### Films that contain carbon: density of states near the Fermi level and work function

Here are 18 films that contain carbon, each with its density of states near the Fermi level and work function as calculated with PBEsol in SIESTA. The structures come from an earlier relaxation with r2SCAN.

| crystal | crystal structure | film | DOS within 0.2 eV of the Fermi level (states/eV per atom) | work function (eV) |
|---|---|---|---|---|
| SiC(100) | Pmma | 7.5 Å | 0.27 | 4.6 |
| Si5C3(11-20) | P3m1 | 4.8 Å | 0.12 | 4.6 |
| Ta2W2CN3(100) | Imm2 | 5.8 Å | 0.49 | 4.3 |
| Ti3MoSi2C6(100) | C2 | 4.8 Å | 0.34 | 4.1 |
| Nb2PC(11-20) | P6_3/mmc | 6.5 Å | 0.58 | 4.0 |
| ScIn3C3(11-20) | P-6m2 | 3.8 Å | 0.52 | 3.8 |
| V2SiC(11-20) | R-3m | 5.7 Å | 0.82 | 3.8 |
| YNiC2(010) | Amm2 | 4.5 Å | 0.73 | 3.7 |
| Nb2CN(100) | Imm2 | 4.5 Å | 0.75 | 3.7 |
| TiNbC2(11-20) | R-3m | 9.3 Å | 0.37 | 3.6 |
| HfTaNbC3(110) | I4mm | 6.7 Å | 0.22 | 3.3 |
| TaNb2CN2(110) | I4mm | 6.6 Å | 0.53 | 3.1 |
| NbVC(11-20) | P3m1 | 6.0 Å | 0.96 | 3.0 |
| Zr2TaSiC4(11-20) | P3m1 | 8.5 Å | 0.30 | 2.9 |
| Hf2CN(11-20) | R-3m | 8.1 Å | 0.32 | 2.9 |
| ZrTiCN(110) | P4/mmm | 4.5 Å | 0.36 | 2.8 |
| ZrHf2CN2(110) | I4mm | 6.8 Å | 0.22 | 2.6 |
| LaC2(110) | I4/mmm | 11.0 Å | 0.36 | 2.3 |

Of all entries, NbVC(11-20) has the highest density of states near the Fermi level (0.96 states/eV per atom) and Si5C3(11-20) the lowest density of states near the Fermi level (0.12 states/eV per atom). There is no obvious link between the work function and the density of states near the Fermi level here. In the table, 3 crystals contain hafnium. Their mean density of states near the Fermi level is 0.25 states/eV per atom, compared with 0.50 states/eV per atom for the rest.